**Calculated minimum optical phonon frequency, density and maximum zone-centre phonon frequency without LO shift of crystals of space group P3m1**

The table below lists the minimum optical phonon frequency, density and maximum zone-centre phonon frequency without LO shift of 8 crystals of space group P3m1, all calculated with rigid-ion Morse in LAMMPS 22 Jul 2025.

```
crystal        min. optical phonon at Γ (cm⁻¹)  density (g/cm³)  max. phonon at Γ, no LO shift (cm⁻¹)
ZrSiSn2O8                                 -136            2.530                                1074.3
CaZn3O4                                     41            4.726                                 699.0
CaZn2O3                                     44            4.404                                 705.0
MgZn3O4                                     78            5.031                                 677.9
Zn5NiO6                                     56            5.714                                 659.0
SiSn3O8                                   -117            2.773                                1003.8
BaSrCaMgGe2O8                             -167            4.763                                 948.8
Zn5CoO6                                     56            5.707                                 657.2
```

On the whole, the density decreases as the maximum zone-centre phonon frequency without LO shift increases. Check Zn5NiO6 and Zn5CoO6 for yourself. Zn5NiO6 has the higher maximum zone-centre phonon frequency without LO shift (659.0 cm⁻¹, against 657.2 cm⁻¹ for Zn5CoO6), yet its density (5.714 g/cm³) is higher than that of Zn5CoO6 (5.707 g/cm³). A word on reading the table: the phonon frequencies shown as negative are imaginary frequencies. They show that this form of the structure is not stable.